## Effective hole mass and density of crystals that contain phosphorus

Consider the 19 crystals that contain phosphorus in the table below, whose effective hole mass and density have been obtained from revPBE+D3(BJ) calculations run in CP2K 2026.2.

| crystal | structure | hole mass (mₑ) | density (g/cm³) |
|---|---|---|---|
| GaB3P4 | P-43m | 0.24 | 3.571 |
| Al3AsP2 | P3m1 | 0.33 | 2.939 |
| Al3Ga2As3P2 | Imm2 | 0.24 | 3.946 |
| AlGa2InAsP3 | Pm | 0.21 | 4.288 |
| Al3In2As3P2 | Imm2 | 0.22 | 4.244 |
| AlGaIn4As2P4 | Cm | 0.14 | 4.723 |
| ZnSnP2 | I-42d | 0.17 | 4.625 |
| Rb4ZnAsP | R3m | 2.00 | 3.059 |
| AlIn6P7 | R3m | 0.18 | 4.519 |
| SrHgPBr | Pmm2 | 0.90 | 5.822 |
| AlGa3In2P6 | Cm | 0.23 | 4.169 |
| ZnGeP2 | I-42d | 0.20 | 4.272 |
| Ca12BiSb3P2O3 | Fmm2 | 0.29 | 3.873 |
| AlIn2AsP2 | Cm | 0.19 | 4.502 |
| Ca12Bi2Sb3PO3 | Fmm2 | 0.25 | 4.331 |
| Al2AsP | P3m1 | 0.35 | 3.165 |
| GaAlP2 | R3m | 0.28 | 3.324 |
| Cs4ZnAsP | R3m | 1.29 | 3.654 |
| Ga4InAs3P2 | R3m | 0.11 | 4.995 |

Broadly speaking, the crystals with a larger effective hole mass are those with a lower density, though the link is a tendency rather than a rule. A case that runs against it is SrHgPBr, whose effective hole mass of 0.90 mₑ exceeds the 0.22 mₑ of Al3In2As3P2, while its density of 5.822 g/cm³ is higher than the value for Al3In2As3P2, 4.244 g/cm³. The density is highest for SrHgPBr, at 5.822 g/cm³, and lowest for Al3AsP2, at 2.939 g/cm³.

Calculations of this kind do not show whether all of these crystals can actually be made, and some of them exist only on paper.